## Table: volume per atom and density for crystals that contain fluorine

Runs with PET-OMat-S in UPET 0.3.1 give the volume per atom and density of 11 crystals that contain fluorine shown below. The mean atomic mass is not a calculated result. It follows from the formula.

| crystal | structure | mean atomic mass (u) | volume per atom (Å³) | density (g/cm³) |
|---|---|---|---|---|
| ScZn2Se3F | P-6m2 | 61.7 | 18.081 | 5.66 |
| Rb4PdPtF12 | R-3m | 48.4 | 18.898 | 4.25 |
| BaZnF4 | R-3m | 46.5 | 15.747 | 4.90 |
| CuClF | half-Heusler | 39.3 | 14.552 | 4.49 |
| CsLiCoF4 | P4/mmm | 39.3 | 17.153 | 3.80 |
| Nb3O7F | Cmmm | 37.2 | 12.649 | 4.89 |
| RbCaF3 | cubic perovskite | 36.5 | 18.424 | 3.29 |
| FeF2 | rutile | 31.3 | 12.796 | 4.06 |
| Na2FeCoF6 | C2/m | 27.5 | 12.175 | 3.75 |
| NaCrF3 | Cmcm | 26.4 | 12.830 | 3.42 |
| LiHF2 | R-3m | 11.5 | 8.787 | 2.17 |

Of all entries, LiHF2 shows the smallest volume per atom, 8.787 Å³, and Rb4PdPtF12 the largest volume per atom, 18.898 Å³. Crystals with a higher mean atomic mass tend to have a larger volume per atom as well. Compare BaZnF4 with RbCaF3: the mean atomic mass of BaZnF4 is higher at 46.5 u (against 36.5 u), but its volume per atom of 15.747 Å³ is smaller than the 18.424 Å³ of RbCaF3. Some of these crystals exist only on paper. Whether each can be made lies outside what these calculations show.